In this example, 13 crystals that contain arsenic are compared. Their minimum direct gaps were calculated with PW91, using GPAW 26.7.0. The structures were not relaxed in these calculations. They had already been relaxed with PBE. Unlike the other values, the mean atomic mass is not a calculated result. It is taken from the formula.

| crystal | minimum direct gap (eV) | mean atomic mass (u) |
|---|---|---|
| B6As (R-3m) | 2.677 | 20 |
| KAsF6 (R-3) | 4.949 | 29 |
| Al6AsP5 (P3m1) | 1.944 | 33 |
| Sb2AsPO10 (C2) | 2.180 | 36 |
| Li2TaAsO6 (R3) | 3.127 | 37 |
| TlAsF6 (R-3) | 4.445 | 49 |
| AlAs (wurtzite) | 1.704 | 51 |
| Ga4AsP3 (Cm) | 1.142 | 56 |
| Ga2AsP (Pmc2_1) | 0.825 | 61 |
| Al3Sb2As (P3m1) | 0.351 | 67 |
| Al3GaSb2As2 (Fmm2) | 0.492 | 68 |
| Li2Pt4BiAsO8 (P4mm) | 0.904 | 75 |
| Li3AsTe4 (I-42m) | 0.659 | 76 |

For KAsF6, the minimum direct gap is largest in the table, at 4.949 eV. For Al3Sb2As, it is smallest, at 0.351 eV. As a rule, crystals with a higher mean atomic mass are seen to have a smaller minimum direct gap, although there are exceptions. Not all crystals follow the trend, as TlAsF6 and Al6AsP5 show. The mean atomic mass is higher for TlAsF6 (49 u versus 33 u), but the minimum direct gap of TlAsF6, 4.445 eV, is larger than that of Al6AsP5, 1.944 eV. The table can be split into the 3 crystals that contain gallium and the rest. The mean minimum direct gap is 0.820 eV for the first group and 2.294 eV for the second.